## Films that contain ruthenium: density of states near the Fermi level and mean nearest-neighbour distance

The table lists the density of states near the Fermi level and mean nearest-neighbour distance of 9 films that contain ruthenium, calculated with r2SCAN in the unnamed code.

| crystal | crystal structure | film | DOS within 0.2 eV of the Fermi level (states/eV per atom) | mean nearest-neighbour distance (Å) |
|---|---|---|---|---|
| Al3NiRu(110) | I4mm | 8.6 Å | 0.4 | 2.46 |
| Al5Ni2PtRu2(110) | P4/mmm | 8.5 Å | 0.4 | 2.48 |
| Zn3Ru(100) | – | 7 Å, Zn at the surface | 0.6 | 2.55 |
| Al3Ru4Mo(100) | I4/mmm | 6.4 Å | 0.8 | 2.56 |
| TiAl5Ru6(010) | Cmmm | 6.3 Å | 0.8 | 2.57 |
| Pt3Ru2(10-11) | R-3m | 4.7 Å | 1.5 | 2.58 |
| RuW2Mo(001) | – | 9 Å, Ru at the surface | 1.0 | 2.61 |
| Ta10NiRuW8(110) | – | 9 Å, Ni at the surface | 0.8 | 2.69 |
| Nb7Ru(100) | I4/mmm | 9.1 Å | 0.9 | 2.71 |

In most cases, a crystal with a larger mean nearest-neighbour distance also has a higher density of states near the Fermi level. Compare Ta10NiRuW8(110) with Pt3Ru2(10-11). The mean nearest-neighbour distance of Ta10NiRuW8(110) is larger (2.69 Å against 2.58 Å), while its density of states near the Fermi level is lower (0.8 states/eV per atom against 1.5 states/eV per atom). A mean density of states near the Fermi level of 0.5 states/eV per atom is found for the 3 crystals that contain nickel, and one of 0.9 states/eV per atom for the others.